## Point defects in crystals that contain platinum: outward shift of the neighbours, maximum shift of a host atom and defect formation energy

Below are 8 point defects in crystals that contain platinum. For each, the table gives outward shift of the neighbours, maximum shift of a host atom and defect formation energy, calculated with PBE in VASP 6.6.1.

| crystal | crystal structure | defect | mean outward shift of neighbours (Å) | max. shift of a host atom (Å) | defect formation energy (eV) |
|---|---|---|---|---|---|
| Pt4Si3Ge | Pmc2_1 | Si-on-Ge antisite, cell of 32 atoms | -0.05 | 0.1 | -0.45 |
| PdPtBiSb | P3m1 | Pt-on-Bi antisite, cell of 36 atoms | -0.12 | 0.2 | 0.98 |
| Ti3Pt | Pm-3n | Pt-on-Ti antisite, cell of 32 atoms | 0.00 | 0.0 | 1.23 |
| Hf2NiPtGe2 | P-4m2 | Ni vacancy, cell of 23 atoms | -0.07 | 0.2 | 1.88 |
| Fe6NiPt | Fm-3m | Fe-on-Ni antisite, cell of 32 atoms | 0.02 | 0.0 | 0.42 |
| V6PtSi | Pm-3 | V-on-Si antisite, cell of 32 atoms | 0.02 | 0.0 | 1.24 |
| GaPt6Sn | P4/mmm | Sn vacancy, cell of 31 atoms | -0.05 | 0.1 | 2.70 |
| NiPtSi | half-Heusler | Ni-on-Si antisite, cell of 24 atoms | 0.04 | 0.0 | 2.33 |

In most cases, the maximum shift of a host atom is smaller when the outward shift of the neighbours is larger. This is a tendency, not a law. Outward shift of the neighbours spans from -0.12 Å for the Pt-on-Bi antisite in PdPtBiSb to 0.04 Å for the Ni-on-Si antisite in NiPtSi. So the Ni-on-Si antisite in NiPtSi has the largest outward shift of the neighbours and the Pt-on-Bi antisite in PdPtBiSb the smallest outward shift of the neighbours. Group the crystals by whether they contain silicon. There are 3 that do, with a mean outward shift of the neighbours of 0.00 Å. The others have a mean of -0.04 Å. For these defects, the charge is zero. Their energies are given for exchange of atoms with the pure elements.